Summary of band gap, volume per atom, density and formation energy in crystals that contain indium

The table lists the band gap, volume per atom, density and formation energy of 9 crystals that contain indium, calculated with LAK in VASP 6.6.1.

| crystal | band gap (eV) | volume per atom (Å³) | density (g/cm³) | formation energy (eV/atom) |
|---|---|---|---|---|
| YAl10InN12 (P-1) | 4.5 | 9.3 | 4.770 | −1.132 |
| InAlN2 (P4/mmm) | 1.9 | 10.9 | 6.448 | −0.329 |
| ScGaInN3 (P3m1) | 2.3 | 11.4 | 6.588 | −0.695 |
| AlGaIn4N6 (P3) | 1.0 | 14.3 | 6.175 | −0.458 |
| Y3Al2InN6 (P31m) | 1.8 | 15.3 | 4.695 | −1.256 |
| InCoF4 (P-43m) | 0.0 | 17.3 | 3.993 | −2.289 |
| InAu6Sn (P4/mmm) | 0.0 | 20.5 | 14.296 | 0.004 |
| InBSb2 (R3m) | 0.0 | 27.8 | 5.508 | 0.345 |
| In2SbAs (Cm) | 0.0 | 33.7 | 5.247 | −0.360 |

Broadly, a higher formation energy goes with a higher density in this set. InBSb2 runs against this trend: its formation energy is higher than that of ScGaInN3 (0.345 eV/atom against −0.695 eV/atom), yet its density, at 5.508 g/cm³, is lower than the 6.588 g/cm³ of ScGaInN3. In this set, the density is highest for InAu6Sn (14.296 g/cm³) and lowest for InCoF4 (3.993 g/cm³).